# Table of maximum zone-centre phonon frequency without LO shift and minimum optical phonon frequency for crystals that contain zirconium

Calculated maximum zone-centre phonon frequency without LO shift and minimum optical phonon frequency for 9 crystals that contain zirconium. Method SevenNet-l3i5, program SevenNet.

| crystal | structure | max. phonon at Γ, no LO shift (cm⁻¹) | min. optical phonon at Γ (cm⁻¹) |
|---|---|---|---|
| Zr3GeO8 | Amm2 | 779.26 | 48.76 |
| ZrZn2GeO6 | R3 | 697.46 | 65.84 |
| ZrSiC2 | P3m1 | 808.13 | 17.49 |
| CaZr2PbO6 | P4mm | 749.99 | -40.06 |
| KSrZrNbO6 | F-43m | 842.32 | -102.99 |
| ZrHfCO | P3m1 | 650.92 | 124.12 |
| ZrVW2Si4 | Pm | 448.29 | 83.43 |
| ZrSiSnO6 | P2 | 1003.02 | -74.61 |
| ZrHfRu2O8 | C222 | 804.86 | 41.15 |

- In most rows a higher maximum zone-centre phonon frequency without LO shift goes with a lower minimum optical phonon frequency.
- ZrHfRu2O8 vs CaZr2PbO6: the maximum zone-centre phonon frequency without LO shift of ZrHfRu2O8 is higher (804.86 cm⁻¹ vs 749.99 cm⁻¹), its minimum optical phonon frequency higher (41.15 cm⁻¹ vs -40.06 cm⁻¹). Contrary to the trend.
- The highest minimum optical phonon frequency belongs to ZrHfCO (124.12 cm⁻¹) and the lowest to KSrZrNbO6 (-102.99 cm⁻¹).

In the table below, a negative phonon frequency stands for an imaginary one. Where such a value appears, the structure is not stable as given.